Here 13 crystals of three elements are set out with their mean nearest-neighbour distance and elastic constant C33. None of these figures is measured: each was computed with MACE-MPA-0 in MACE.

| crystal | structure | mean nearest-neighbour distance (Å) | C33 (GPa) |
|---|---|---|---|
| CoNiRu2 | P3m1 | 2.5341 | 388.74 |
| KNi2Hg9 | P6/mmm | 2.8676 | 33.29 |
| KFe2Hg9 | P6/mmm | 2.9134 | 28.82 |
| ZnHg4S5 | R3m | 2.5220 | 91.37 |
| Ti3NbC4 | R-3m | 2.1829 | 510.32 |
| Zn2SbBr | R-3m | 2.8099 | 61.71 |
| Nb3CN2 | P-3m1 | 2.2168 | 372.86 |
| Mg2HgS3 | P6_3mc | 2.4894 | 90.84 |
| LaAl3O6 | P3m1 | 1.9243 | 74.10 |
| CuSnO3 | R32 | 2.0502 | 232.95 |
| Na2BrCl | P4/mmm | 3.1133 | 70.37 |
| HgPbSe2 | R-3m | 2.9656 | 68.88 |
| WMoB4 | P-3m1 | 1.9436 | 597.51 |

As a general tendency, where the mean nearest-neighbour distance is larger, the elastic constant C33 is lower. This does not hold for every pair. Although the mean nearest-neighbour distance of CoNiRu2 (2.5341 Å) is larger than that of LaAl3O6 (1.9243 Å), the elastic constant C33 of CoNiRu2 is higher: 388.74 GPa against 74.10 GPa. Averaged over the 5 crystals that contain mercury, the elastic constant C33 comes to 62.64 GPa, compared with 288.57 GPa for the rest.